## Computed volume per atom and maximum atomic spin moment of crystals that contain iron

I ran PBE calculations in VASP 6.6.1 for 8 crystals that contain iron, and the table collects the resulting volume per atom and maximum atomic spin moment. The average atomic mass is just a consequence of the composition, so it is not an output of the calculations.

| crystal | structure | volume per atom (Å³) | mean atomic mass (u) | max. spin moment of an atom (μB) |
|---|---|---|---|---|
| Fe2CoPt3Rh2 | Pmm2 | 13.9 | 120.21 | 3.1 |
| Nb2FeGe4 | Cmcm | 16.2 | 76.03 | 2.5 |
| La3Fe13B2 | P6/mmm | 14.2 | 64.69 | 2.4 |
| HfFeSn | Pnma | 18.1 | 117.68 | 0.0 |
| V4AlFe | P4/mcc | 13.8 | 47.77 | 0.0 |
| Cs2LiFeF6 | P-3m1 | 18.2 | 44.26 | 4.1 |
| CaFeSi | P6_3/mmc | 19.5 | 41.34 | 1.3 |
| HfFeGe | P-62m | 15.4 | 102.32 | 1.0 |

Comparing the volume per atom with the maximum atomic spin moment across the table, no obvious trend shows up. Compare HfFeSn with Cs2LiFeF6: the volume per atom is 18.1 Å³ versus 18.2 Å³, nearly equal, but the maximum atomic spin moment is 0.0 μB versus 4.1 μB.

Keep in mind that volumes from PBE tend to be slightly larger than measured, which makes the densities slightly too low.